Below, 12 crystals that contain tantalum are listed together with their formation energies, which were obtained from PBEsol calculations in SIESTA 5.4.2. The values of mean atomic mass were obtained from the formula, not from the calculations. It should be kept in mind that the possibility of making all of these crystals is not shown by such calculations. Some of them exist only on paper.

```
crystal             formation energy (eV/atom)  mean atomic mass (u)
TaV4Mo (F-43m)                         -0.0845                  80.1
ZrTa2C3 (P2_1/m)                       -0.8550                  81.5
Ta2WC3 (Cmcm)                          -0.4290                  97.0
Ta3CN2 (Cm)                            -1.1781                  97.1
TaMo2N3 (P-6m2)                        -1.0080                  69.1
SrTaTe3 (P6_3/mmc)                     -0.6944                 130.3
Y2TaNbO8 (P2)                          -3.3809                  48.3
TiTaVC3 (P3m1)                         -0.7642                  52.6
TaNbP2 (Pc)                            -1.0728                  84.0
Ta2O5 (C2/m)                           -2.9465                  63.1
TiTaAl9Mo (Fmm2)                       -0.3599                  47.3
SrCaTa2O6 (I-42m)                      -3.1430                  58.6
```

The values show no evident connection between the formation energy and the mean atomic mass.